Calculated values of lattice parameter a and density follow for 7 crystals of space group Pn-3m that contain copper. Method: PET-OMat-S. Program: UPET 0.3.1. The calculations do not give the mean atomic mass. The formula fixes it.

| crystal | mean atomic mass (u) | a (Å) | density (g/cm³) |
|---|---|---|---|
| CuAg2Au3Sn2 | 138.45 | 6.73 | 12.0 |
| Cu3Sb2 | 86.83 | 5.96 | 6.8 |
| Cu2Se | 68.69 | 5.21 | 4.8 |
| Cu3As2 | 68.10 | 5.61 | 6.4 |
| Al2NiCu5 | 53.80 | 5.80 | 7.3 |
| Cu2O | 47.70 | 4.28 | 6.0 |
| Cu2O3 | 35.02 | 4.69 | 5.6 |

In most cases, a higher mean atomic mass goes with a larger lattice parameter a. An exception: Cu2Se has a higher mean atomic mass than Al2NiCu5 (68.69 u, 53.80 u), but a smaller lattice parameter a (5.21 Å, 5.80 Å). The lattice parameter a ranges from 4.28 Å for Cu2O to 6.73 Å for CuAg2Au3Sn2.